## Surface energy, work function and band gap of films with (100) faces that contain nitrogen

The table lists surface energy, work function and band gap for 18 films with (100) faces that contain nitrogen, calculated with r2SCAN in GPAW 26.7.0.

| crystal | crystal structure | film | surface energy (J/m²) | work function (eV) | band gap (eV) |
|---|---|---|---|---|---|
| Ta3WN4(100) | Imm2 | 7.3 Å | 2.933 | 4.69 | 0.000 |
| B3P2N(100) | Imm2 | 4.5 Å | 1.518 | 5.82 | 0.000 |
| Sc2AlIn2N5(100) | C2/m | 13.7 Å | 2.779 | 5.19 | 0.000 |
| TaWN2(100) | Imm2 | 4.3 Å | 2.823 | 4.05 | 0.000 |
| Ti5MoN6(100) | C2/m | 13.4 Å | 2.825 | 3.23 | 0.000 |
| Nb3MoCN2(100) | I4mm | 10.9 Å | 1.517 | 3.45 | 0.000 |
| P3N5(100) | Imm2 | 6.5 Å | 3.780 | 6.76 | 0.000 |
| ZrTiN(100) | Pmn2_1 | 7.9 Å | 2.390 | 3.04 | 0.000 |
| Nb2CN(100) | Imm2 | 8.9 Å | 2.814 | 4.02 | 0.000 |
| Ti2VMoN2(100) | Imm2 | 8.0 Å | 1.983 | 3.54 | 0.000 |
| WMoN(100) | I-4m2 | 8.5 Å | 2.016 | 3.95 | 0.000 |
| Ta2W2CN3(100) | Imm2 | 7.3 Å | 3.111 | 4.69 | 0.000 |
| Hf6CN5(100) | C2/m | 20.3 Å | 1.508 | 2.08 | 0.000 |
| In3As2N(100) | I-4m2 | 8.1 Å | 0.572 | 4.81 | 0.000 |
| CaN2(100) | I4/mmm | 3.5 Å | 0.701 | 2.83 | 0.000 |
| YScInN3(100) | C2/m | 4.9 Å | 2.848 | 3.09 | 0.000 |
| Au4IN(100) | I-4m2 | 14.4 Å | 0.474 | 4.27 | 0.000 |
| HfTiN2(100) | C2/m | 13.9 Å | 2.820 | 3.48 | 0.000 |

At 3.780 J/m², the surface energy of P3N5(100) is the highest surface energy in the table. At 0.474 J/m², that of Au4IN(100) is the lowest surface energy. Surface energy and work function show no clear relation in this table. The mean surface energy is 2.956 J/m² among the 3 crystals that contain tantalum and 2.036 J/m² among the others. Although B3P2N(100) and Nb3MoCN2(100) have almost equal surface energy (1.518 J/m², 1.517 J/m²), the work function is 5.82 eV for B3P2N(100) and 3.45 eV for Nb3MoCN2(100).